## Calculated net spin moment per atom and density of states near the Fermi level for crystals that contain barium

The table lists net spin moment per atom and density of states near the Fermi level for 13 crystals that contain barium. All values were calculated with SCAN in VASP 6.6.1. Structure relaxation was done separately, with PBE.

```
crystal              net moment per atom (μB)  DOS within 0.2 eV of the Fermi level (states/eV per atom)
BaMnSb2 (I4/mmm)                        1.185                                                        0.5
BaCrSb2 (I4/mmm)                        0.991                                                        0.4
Ba2MnNiO6 (P4/mmm)                      0.521                                                        0.7
Ba2FeNiO6 (P4/mmm)                      0.519                                                        0.6
BaSrFeBiSe6 (F-43m)                     0.419                                                        0.5
BaSrRu2O6 (Imm2)                        0.400                                                        0.2
BaRu2PbO6 (Imm2)                        0.400                                                        0.2
BaSrCrBiSe6 (F-43m)                     0.315                                                        0.7
Ba2NbRuO6 (Fm-3m)                       0.100                                                        0.3
Ba2TiTaO6 (P4/mmm)                      0.069                                                        0.2
Ba2NbRuO6 (P4/mmm)                      0.000                                                        0.5
Ba2TaRuO6 (P4/mmm)                      0.000                                                        0.5
Ba2MgIrO6 (Fm-3m)                       0.000                                                        0.9
```

The 9 crystals that contain oxygen have a mean net spin moment per atom of 0.223 μB. The others average 0.728 μB. In these data, the density of states near the Fermi level does not follow the net spin moment per atom in any clear way.